Table of work function and density of states near the Fermi level for films with (11-20) faces

Below you will find 11 films with (11-20) faces, each with its work function and density of states near the Fermi level as calculated in CP2K with PBEsol. Before these calculations, the structures were relaxed with r2SCAN, which is a different method from the one used for the values here.

```
crystal             crystal structure    film  work function (eV)  DOS within 0.2 eV of the Fermi level (states/eV per atom)
Ag3Pd(11-20)                    P-6m2   5.6 Å                4.39                                                      0.448
Co2NiSi6(11-20)                 P-3m1   7.5 Å                5.16                                                      0.551
NiRu(11-20)                      R-3m   7.8 Å                4.65                                                      1.816
SrAlGe(11-20)                   P-6m2  10.7 Å                3.66                                                      0.436
Al3NiPt(11-20)                   P3m1   8.2 Å                4.74                                                      0.368
V3Al2WC2(11-20)                  P3m1   5.8 Å                4.05                                                      0.735
Ti2CoNi2Si4(11-20)               P3m1   7.7 Å                4.32                                                      0.614
AgPtBi2(11-20)                  P-3m1   8.9 Å                4.44                                                      0.477
TaNbC2(11-20)                    R-3m   7.9 Å                4.06                                                      0.467
CoNiSi3Ge(11-20)                  R3m   7.6 Å                5.04                                                      0.455
NbAlN2(11-20)                    R-3m   8.7 Å                3.61                                                      0.189
```

The work function ranges from 3.61 eV for NbAlN2(11-20) up to 5.16 eV for Co2NiSi6(11-20). I could not find any clear connection between the work function and the density of states near the Fermi level in these crystals. If you separate out the 5 crystals that contain nickel, their mean work function is 4.78 eV, compared with 4.04 eV for the rest.